Below are density, formation energy and volume per atom of 16 crystals that contain boron. The values come from rVV10 calculations run in the unnamed code.

```
crystal	structure	density (g/cm³)	formation energy (eV/atom)	volume per atom (Å³)
B4PN3	C2/m	2.169	-0.6483	11.125
B2AsN	Imm2	3.292	0.3357	13.942
LiInAu2B4C4	P-3m1	7.099	0.1893	11.832
AlBN2	Cm	3.199	-0.8421	8.539
AlB3Sb4	C2/m	5.278	0.3479	21.489
LiAuB2C2	P-3m1	6.379	-0.0416	10.827
BN	Fmm2	2.247	-1.3223	9.170
B2AsN	P-3m1	3.848	0.0451	11.928
GaB3Sb2N2	Pmm2	4.851	0.4934	15.991
AlB5N6	P-6m2	2.259	-0.8171	10.112
Al3BN4	P-6m2	2.456	-0.7156	12.490
B2AsN	C2/m	4.061	-0.0567	11.302
B2SbN	P-3m1	4.909	0.5509	13.310
AlB2As3	P3m1	4.226	0.2925	17.902
AlB5As2N4	P3m1	3.513	0.1037	11.300
ScBN2	Pmma	3.350	-0.9028	10.382
```

Volume per atom and formation energy tend to rise together: where volume per atom is larger, formation energy is usually higher. Al3BN4 and AlB5As2N4 break the pattern. Volume per atom: 12.490 Å³ for Al3BN4, 11.300 Å³ for AlB5As2N4. Formation energy: -0.7156 eV/atom for Al3BN4, 0.1037 eV/atom for AlB5As2N4, so the formation energy of Al3BN4 is lower. AlB2As3 is also an exception: it has the larger volume per atom (17.902 Å³ against 13.310 Å³ for B2SbN), yet its formation energy is lower, at 0.2925 eV/atom against 0.5509 eV/atom. The 3 crystals that contain antimony have a mean volume per atom of 16.930 Å³. The others average 11.604 Å³.